We calculated the lattice parameter a and density of 10 crystals with the wurtzite structure with r2SCAN, running the calculations in the unnamed plane-wave code. The table gathers the results. Note the difference in origin: the mean atomic mass follows from the formula, not from the calculations.

| crystal | a (Å) | mean atomic mass (u) | density (g/cm³) |
|---|---|---|---|
| MgTe | 4.58 | 75.95 | 3.73 |
| BSb | 3.69 | 66.28 | 6.11 |
| WC | 3.12 | 97.93 | 12.97 |
| BN | 2.54 | 12.41 | 3.49 |
| GeC | 3.22 | 42.32 | 5.90 |
| SnC | 3.56 | 65.36 | 6.76 |
| WAs | 3.05 | 129.38 | 12.31 |
| BP | 3.19 | 20.89 | 2.97 |
| BAs | 3.37 | 42.87 | 5.21 |
| SiSn | 4.24 | 73.40 | 4.48 |

It is worth checking whether lattice parameter a and mean atomic mass are related. In this table they show no clear connection. Of all the crystals listed, MgTe has the largest lattice parameter a and BN the smallest lattice parameter a, with 4.58 Å and 2.54 Å.